## The density and formation energy of crystals that contain germanium

VASP 6.6.1 was used to compute the density and formation energy of 10 crystals that contain germanium with PBE. The table collects the results. Unlike the other values, the mean atomic mass is fixed by the formula alone.

```
crystal     structure  mean atomic mass (u)  density (g/cm³)  formation energy (eV/atom)
TiGe2            Fddd                    64            6.617                     -0.4187
Si2GeN4           R3m                    26            4.867                     -0.5989
NaGe            Fd-3m                    48            3.593                      0.0406
MgGeAs2         I-42d                    62            4.011                     -0.2704
DyCo2GeSn        I4mm                    94            8.750                     -0.4249
Ge6TeSe2S3     P4/mmm                    68            5.074                     -0.1342
NiRuGe2        P4/mmm                    76            9.341                     -0.1163
Si3Ge4Pb         P3m1                    73            4.952                      0.1547
NbWSi3Ge           Cm                    72            8.180                     -0.3221
Hf4Pt7Ge6       Im-3m                   148           14.401                     -0.6310
```

The density ranges from 3.593 g/cm³ for NaGe up to 14.401 g/cm³ for Hf4Pt7Ge6. The mean atomic mass and the density tend to rise together. Where the mean atomic mass is higher, the density is usually higher too. Not every crystal fits. Si3Ge4Pb has a higher mean atomic mass than TiGe2, 73 u against 64 u. Yet its density is lower, 4.952 g/cm³ against 6.617 g/cm³. In Si3Ge4Pb, the atoms are heavier than in TiGe2. On that basis alone, Si3Ge4Pb would be the denser material. But its atoms spread out over 24.4 Å³ each, against 16.2 Å³ in TiGe2. So Si3Ge4Pb is less dense.

PBE tends to overestimate volumes slightly. The densities it gives are slightly low for the same reason.